# Computed values of bulk modulus, longitudinal speed of sound and mean nearest-neighbour distance for elemental crystals

In the table that follows, 15 elemental crystals are listed together with their bulk modulus, longitudinal speed of sound and mean nearest-neighbour distance, as calculated with PET-MAD-S 1.6 in UPET 0.3.1.

```
crystal	structure	bulk modulus (GPa)	longitudinal speed of sound (km/s)	mean nearest-neighbour distance (Å)
Ti	fcc	85.98	5.0	2.93
Ag	hcp	82.05	3.5	2.90
Ru	fcc	254.93	6.1	2.68
Te	P4/mmm	47.63	3.0	3.19
Ti	P6/mmm	103.45	6.2	2.71
Y	fcc	35.36	3.6	3.61
Sb	bcc	57.41	3.2	3.27
Si	Cmcm	78.18	8.2	2.35
Ir	fcc	273.43	4.8	2.72
Lu	hcp	42.14	2.6	3.40
Sn	diamond	38.07	3.4	2.85
Li	R-3m	13.43	6.3	3.09
C	P6_3/mmc	401.11	17.3	1.54
Nb	bcc	106.70	3.7	2.87
Si	diamond	86.67	8.4	2.36
```

In general, a higher longitudinal speed of sound is accompanied by a smaller mean nearest-neighbour distance, although the relation is not strict. An exception is provided by Li and Ir. The longitudinal speed of sound is higher for Li, at 6.3 km/s compared with 4.8 km/s, yet the mean nearest-neighbour distance of Li is larger, at 3.09 Å compared with 2.72 Å. Another deviation is observed for Ti (fcc) and Sn. Of the two, the higher longitudinal speed of sound belongs to Ti (fcc), at 5.0 km/s against 3.4 km/s, whereas the mean nearest-neighbour distance of Ti (fcc) is larger, at 2.93 Å against 2.85 Å. At one end of the range lies C, with a longitudinal speed of sound of 17.3 km/s, and at the other end lies Lu, with a longitudinal speed of sound of 2.6 km/s.